UPET calculations with PET-OMAD-S gave the lattice thermal conductivity at 300 K and volume per atom of the 8 crystals of four elements in the table. Mean atomic masses come from the chemical formulas, not from the calculations.

```
crystal      structure  lattice thermal conductivity at 300 K (W/(m K))  mean atomic mass (u)  volume per atom (Å³)
ZnCu2GeTe4         I-4                                             8.24                    97                26.759
Ba2ZrTiO6        Fm-3m                                             5.88                    51                13.530
Zn3HgSeS3         P3m1                                             2.96                    71                21.336
ScAl2GaN4         P2/m                                            10.06                    28                 9.313
ZnCdHgTe3         Imm2                                             1.41                   127                32.188
Zn2GaCuS4        I-42m                                            17.91                    49                18.727
AlGaB2N4           R3m                                            36.10                    22                 8.366
Mg2BeCd2Te5        R3m                                             3.53                    92                31.373
```

Of all entries, AlGaB2N4 reaches the highest lattice thermal conductivity at 300 K, 36.10 W/(m K), while ZnCdHgTe3 has the lowest lattice thermal conductivity at 300 K, 1.41 W/(m K). Sorting by mean atomic mass roughly reverses the order by lattice thermal conductivity at 300 K, with lower lattice thermal conductivities at 300 K mostly among crystals of higher mean atomic mass. The tendency fails for ZnCu2GeTe4 compared with Zn3HgSeS3. Its mean atomic mass is higher (97 u against 71 u), but its lattice thermal conductivity at 300 K is higher (8.24 W/(m K) against 2.96 W/(m K)). The 3 crystals that contain gallium have a mean lattice thermal conductivity at 300 K of 21.36 W/(m K), the others one of 4.40 W/(m K).